# Crystals that contain lead: minimum direct gaps

Calculations with LDA in VASP give the minimum direct gaps of the 11 crystals that contain lead listed in the table below. The geometry of each crystal comes from an earlier relaxation with PBE, which is a different method from the one used here. One column stands apart: the mean atomic mass is fixed by the formula and is not a result of the calculations.

```
crystal	structure	minimum direct gap (eV)	mean atomic mass (u)
VPb2SbO6	Amm2	1.48	68.3
MgSc2PbO6	P-6m2	0.92	41.7
Sr2HfPbO6	P4/mmm	1.06	65.7
WPbO4	I4_1/amd	3.63	75.8
BaZr2PbO6	Amm2	3.70	62.3
SrZr2PbO6	I-42m	3.29	57.3
PbF2	Pnma	4.39	81.7
CsPbBr3	I4/mcm	1.74	116.0
HfAl2PbO6	R32	3.05	53.6
PbTe	rock salt	0.72	167.4
CsPb2Br5	I4/mcm	2.98	118.4
```

The largest minimum direct gap in the table belongs to PbF2 (4.39 eV), the smallest to PbTe (0.72 eV). In this set of crystals, knowing the minimum direct gap tells us little about the mean atomic mass. The two show no clear connection.